Effective electron mass and formation energy for a set of crystals of 5 elements

For 9 crystals of 5 elements, the table gives the effective electron mass and formation energy as obtained from r2SCAN calculations carried out with GPAW.

| crystal | electron mass (mₑ) | formation energy (eV/atom) |
|---|---|---|
| BaSrZrHfO6 (P4/mmm) | 0.538 | −3.60 |
| Y4HfTi2SnO14 (C2/m) | 1.747 | −3.50 |
| NaSrHfNbO6 (F-43m) | 0.525 | −3.18 |
| LuScSiGeO7 (P1) | 0.520 | −3.09 |
| Ba2SrSi6N2O12 (P3) | 0.511 | −2.85 |
| Na4MgZnSi2O8 (P1) | 0.442 | −2.47 |
| Sr4Al3GaSi4H4 (P3m1) | 0.265 | −0.52 |
| Al2In2SbAs2P (P1) | 0.108 | −0.43 |
| MgCdSi2As2P2 (P-4) | 0.473 | −0.36 |

Crystals with a higher formation energy tend to have a smaller effective electron mass, although the trend is not without exceptions. MgCdSi2As2P2 and Sr4Al3GaSi4H4 go against this trend. MgCdSi2As2P2 has the higher formation energy of the two (−0.36 eV/atom against −0.52 eV/atom), yet its effective electron mass, 0.473 mₑ, is larger than that of Sr4Al3GaSi4H4, 0.265 mₑ.